# Results for films with (10-10) faces: work function and surface energy

For 13 films with (10-10) faces we calculated work function and surface energy with PBEsol, using GPAW, and collected the results in the table.

| crystal | crystal structure | film | work function (eV) | surface energy (J/m²) |
|---|---|---|---|---|
| Co2PtSi6(10-10) | P-3m1 | 9.9 Å | 5.0 | 1.9 |
| FeCo(10-10) | R-3m | 4.3 Å | 4.7 | 2.8 |
| Pd3PtTe4(10-10) | P-3m1 | 3.6 Å | 4.7 | 0.5 |
| Zr(10-10) | hcp | 8.3 Å | 4.5 | 1.9 |
| ScAgGe(10-10) | P-62m | 9.8 Å | 4.4 | 1.6 |
| Al(10-10) | hcp | 14.8 Å | 4.3 | 1.0 |
| In3Ag2(10-10) | P-3m1 | 8.1 Å | 4.2 | 0.7 |
| MgAl(10-10) | R-3m | 3.5 Å | 3.8 | 0.9 |
| Mg(10-10) | hcp | 22.0 Å | 3.7 | 0.7 |
| YSc2N3(10-10) | P-3m1 | 8.5 Å | 3.7 | 3.2 |
| CuBi(10-10) | NiAs type | 3.8 Å | 3.6 | 0.5 |
| ZrTi2(10-10) | P6/mmm | 12.1 Å | 3.6 | 2.2 |
| ScHf5(10-10) | P-62m | 14.3 Å | 3.3 | 2.2 |

Co2PtSi6(10-10) tops the table in work function with 5.0 eV, while ScHf5(10-10) comes last with 3.3 eV. Sorting the crystals by surface energy leaves the work functions without a clear trend.